Values of formation energy, volume per atom and density are given for 7 crystals of four elements. They were obtained from PBEsol calculations run in VASP.

```
crystal      structure  formation energy (eV/atom)  volume per atom (Å³)  density (g/cm³)
GaInSbAs            Cm                     -0.1340                  28.5             5.56
Lu2YAlO6        P4/mmm                     -2.4721                  13.9             6.71
Ge2Sn2TeSe3     P4/mmm                     -0.2520                  25.2             6.16
Cs2InAgBr6      P4/mmm                     -1.2606                  32.9             4.88
Al3Ga4InSb8         P1                     -0.0878                  29.5             5.09
GaSbPN            P3m1                     -0.0094                  17.3             5.68
In2CuAu4Sn        Pmm2                     -0.0898                  19.3            12.91
```

No clear relation between density and formation energy appears in this table. For the 3 members that contain gallium, the mean formation energy is -0.0771 eV/atom. For all other members it is -1.0186 eV/atom. Of the crystals listed, GaSbPN has the highest formation energy (-0.0094 eV/atom) and Lu2YAlO6 the lowest (-2.4721 eV/atom).